# Tabulated change in volume per atom, substitution energy and distance to the site's neighbours for arsenic-doped crystals that contain tellurium

The table that follows gives calculated values of change in volume per atom, substitution energy and distance to the site's neighbours for 10 arsenic-doped crystals that contain tellurium. All calculations were run in MACE 0.3.16 with MACE-MPA-0.

```
crystal,crystal structure,defect,change in volume (%),substitution energy (eV),mean distance to neighbours (Å)
K5Te3,I4/m,"As-doped, cell of 32 atoms",-0.1,2.50,3.659
Sn2TeS3,R-3m,"As-doped, cell of 24 atoms",0.5,1.21,2.741
Cd3Te2Se,P3m1,"As-doped, cell of 36 atoms",-0.2,1.16,2.659
CdHg2Te3,P3m1,"As-doped, cell of 24 atoms",-2.3,0.77,2.639
Cd2TeSe,P3m1,"As-doped, cell of 36 atoms",-1.1,0.89,2.607
MgTe,Cmc2_1,"As-doped, +1.5% biaxial strain in the (10-10) plane, cell of 32 atoms",-0.1,0.93,2.563
Mg3TeSeS,Imm2,"As-doped, cell of 30 atoms",2.1,2.09,2.551
Ga2Ag2Te3S,C2,"As-doped, cell of 32 atoms",-1.4,0.77,2.550
Ga2TeSe2,I4_1md,"As-doped, cell of 30 atoms",1.0,1.44,2.456
Be3Cd2TeS4,R3m,"As-doped, cell of 30 atoms",2.3,2.15,2.239
```

Of the crystals listed, As-doped Be3Cd2TeS4 has the largest change in volume per atom, at 2.3 %, and As-doped CdHg2Te3 the smallest, at −2.3 %. Crystals with a larger change in volume per atom tend to have a higher substitution energy as well. The tendency is not without exceptions. Thus As-doped Ga2TeSe2 has a larger change in volume per atom than As-doped K5Te3 (1.0 % against −0.1 %), yet its substitution energy is lower: 1.44 eV compared with 2.50 eV. Averaged over the 4 crystals that contain sulfur, the change in volume per atom is 0.9 %, whereas the others average −0.5 %.

Here the defects carry no charge, and the energies assume that atoms are exchanged with the pure elements.